Calculations with SevenNet-l3i5 in SevenNet gave the elastic constant C12, Young's modulus and volume per atom of the 13 crystals of space group P3m1 shown below. The column of mean atomic mass derives from composition alone.

| crystal | C12 (GPa) | mean atomic mass (u) | Young's modulus (GPa) | volume per atom (Å³) |
|---|---|---|---|---|
| ZnHgTeSe | 34 | 118.14 | 38.2 | 30.07 |
| AlGa4InSb6 | 23 | 95.94 | 42.0 | 31.07 |
| Al2InSb3 | 33 | 89.01 | 40.9 | 32.25 |
| Ga2InAs2P | 37 | 72.51 | 75.8 | 24.57 |
| Co2NiRh | 205 | 69.87 | 208.2 | 11.92 |
| Al2BSb2As | 43 | 63.87 | 43.9 | 24.03 |
| HfNbCrN3 | 182 | 60.90 | 143.3 | 10.47 |
| FeW3B8 | 249 | 57.82 | 296.7 | 8.96 |
| ZnCd2CuO4 | 95 | 52.22 | 55.3 | 14.44 |
| GaB2SbP2 | 47 | 45.84 | 136.6 | 16.41 |
| TaSi2C3 | 131 | 45.53 | 204.6 | 11.70 |
| Si5Sn | 45 | 43.19 | 94.3 | 22.69 |
| NaAlS2 | 30 | 28.52 | 30.3 | 24.25 |

A higher elastic constant C12 generally goes with a smaller volume per atom. The trend does not hold for ZnHgTeSe against NaAlS2. Although ZnHgTeSe has a higher elastic constant C12, 34 GPa compared with 30 GPa, its volume per atom of 30.07 Å³ is larger than the 24.25 Å³ of NaAlS2. At the two ends of the range in elastic constant C12 stand FeW3B8, with 249 GPa, and AlGa4InSb6, with 23 GPa. Dividing the table by whether the crystals contain aluminium gives 4 crystals with a mean elastic constant C12 of 32 GPa and a remainder with a mean of 114 GPa. Some of these crystals exist only on paper. Calculations of this kind do not show which of them can be made.